**Densities across a set of crystals that contain silicon**

Using SevenNet 0.13.0 at the SevenNet-l3i5 level, we computed the densities of 16 crystals that contain silicon. The table collects these results. Unlike the other values, the mean atomic mass needs no calculation beyond the formula.

\begin{tabular}{lrr}
\hline
crystal & mean atomic mass (u) & density (g/cm³) \\
\hline
Pt4Si3Ge (Pmn2\_1) & 117.15 & 12.285 \\
HfSiSnO6 (P2) & 46.81 & 3.794 \\
Ca2Si (antifluorite) & 36.08 & 1.950 \\
NiSi2 (I4/mcm) & 38.29 & 5.133 \\
Mg3Si2GeP6 (P31m) & 32.30 & 2.418 \\
TiTaSi2Ge2 (C2) & 71.71 & 7.741 \\
SrSiO3 (cubic perovskite) & 32.74 & 5.391 \\
FeRu2Si (Heusler) & 71.52 & 9.181 \\
SiGeO4 (Pmma) & 27.45 & 2.381 \\
ZrMo3Si8 (C222) & 50.31 & 5.839 \\
Si5Ge7 (P3m1) & 54.07 & 4.019 \\
ZrSiN2F2 (Fdd2) & 30.89 & 4.154 \\
TiSiSnC (P3m1) & 51.67 & 4.584 \\
Si2SnPbC2 (P3m1) & 67.68 & 6.292 \\
TaSi2 (P6\_422) & 79.04 & 8.936 \\
ZrTi3Si8 (Cm) & 38.29 & 4.233 \\
\hline
\end{tabular}

Crystals with a higher mean atomic mass mostly have a higher density as well, although this is a tendency rather than a strict rule. Compare Si5Ge7 with SrSiO3. Although Si5Ge7 has the higher mean atomic mass of the two (54.07 u against 32.74 u), its density of 4.019 g/cm³ is lower than the 5.391 g/cm³ of SrSiO3. Compared with SrSiO3, the crystal Si5Ge7 has heavier atoms but is still less dense. Its atoms take up more room, 22.3 Å³ against 10.1 Å³ per atom. With density equal to mean atomic mass divided by volume per atom, the larger volume explains the difference completely. One more exception: the mean atomic mass is higher for Ca2Si (36.08 u) than for ZrSiN2F2 (30.89 u), but the density of Ca2Si, 1.950 g/cm³, is lower than the 4.154 g/cm³ found for ZrSiN2F2. Ca2Si ends up less dense than ZrSiN2F2 even with the heavier atoms. The volume per atom settles it: 30.7 Å³ for Ca2Si against 12.3 Å³ for ZrSiN2F2. Since density is just mean atomic mass divided by volume per atom, that difference in volume is the whole reason. No crystal in the table exceeds Pt4Si3Ge in density (12.285 g/cm³), and none falls below Ca2Si (1.950 g/cm³).